## Table of Young's modulus and Poisson's ratio for crystals of space group P-4m2

Here are the Young's modulus and Poisson's ratio of 11 crystals of space group P-4m2, as obtained from PET-OMAD-S calculations with UPET. Unlike the other columns, the mean atomic mass comes from the formula, not from the calculations.

| crystal | Young's modulus (GPa) | mean atomic mass (u) | Poisson's ratio |
|---|---|---|---|
| Cd2TeSe | 37.14 | 107.85 | 0.36 |
| Ni2NCl | 40.41 | 41.71 | 0.43 |
| ZnCd2HgTe4 | 40.44 | 125.15 | 0.34 |
| ZnCd3S4 | 54.19 | 66.36 | 0.36 |
| Al3InSb4 | 67.12 | 85.35 | 0.27 |
| AlIn3As4 | 67.13 | 83.89 | 0.30 |
| AlBAs2 | 132.13 | 46.91 | 0.26 |
| Be2SeS | 138.66 | 32.26 | 0.22 |
| Si7C | 149.32 | 26.08 | 0.26 |
| ScAlN2 | 164.37 | 24.99 | 0.34 |
| Hf2SiGeS2 | 201.14 | 86.97 | 0.25 |

The extremes of the Poisson's ratio are Ni2NCl at 0.43 and Be2SeS at 0.22. The Young's modulus and the Poisson's ratio tend to move in opposite directions in this table.

The trend breaks for ScAlN2 and AlBAs2. Although ScAlN2 has the higher Young's modulus of the two (164.37 GPa and 132.13 GPa), its Poisson's ratio is higher, at 0.34 against 0.26. The 3 crystals that contain cadmium have a mean Poisson's ratio of 0.35, against 0.29 for the rest. A close match in Young's modulus does not mean a close Poisson's ratio. Ni2NCl and ZnCd2HgTe4 have 40.41 GPa and 40.44 GPa, but 0.43 and 0.34.